We calculated the change in volume per atom and distance to the site's neighbours of 14 point defects in crystals that contain vanadium with LDA in GPAW 26.7.0. The results are collected in the table below.

```
crystal    crystal structure                                             defect  change in volume (%)  mean distance to neighbours (Å)
VSi2                  P6_222                                           16.7% Ge                   2.2                           2.5744
VPtSi           half-Heusler                                             25% Al                   0.7                           2.5169
Ta5VC6                 P-3m1                                              20% W                  −1.2                           2.1630
VB2                   P6/mmm                          C-doped, cell of 24 atoms                  −0.5                           1.6556
VTl3Se4                I-43m                                             25% As                  −6.3                           2.4116
V3Pt                   Pm-3n                                           16.7% Hf                   7.1                           2.8161
Ta2VN3                   P-6  25% Nb, −2.25% biaxial strain in the (0001) plane                  −0.1                           2.0962
Li6VBr8                Fm-3m                          S-doped, cell of 30 atoms                  −0.4                           2.3658
HfV2             cubic Laves                                            12.5% W                  −1.6                           2.9373
NbVN2                  P-6m2                                             25% Ta                   0.1                           2.1670
HfTi4VN6                P3m1                                            16.7% O                   1.1                           2.1788
VCrWN3                  P3m1                                            16.7% C                   0.3                           2.0774
TaNb2VO10                 Pm                                              10% N                   0.6                           1.9795
TaVC2                   R-3m                          W-doped, cell of 28 atoms                  −0.5                           2.1553
```

In this table, the change in volume per atom and the distance to the site's neighbours show no clear relation. The largest distance to the site's neighbours in the table belongs to HfV2 with 12.5% W (2.9373 Å), and the smallest to C-doped VB2 (1.6556 Å).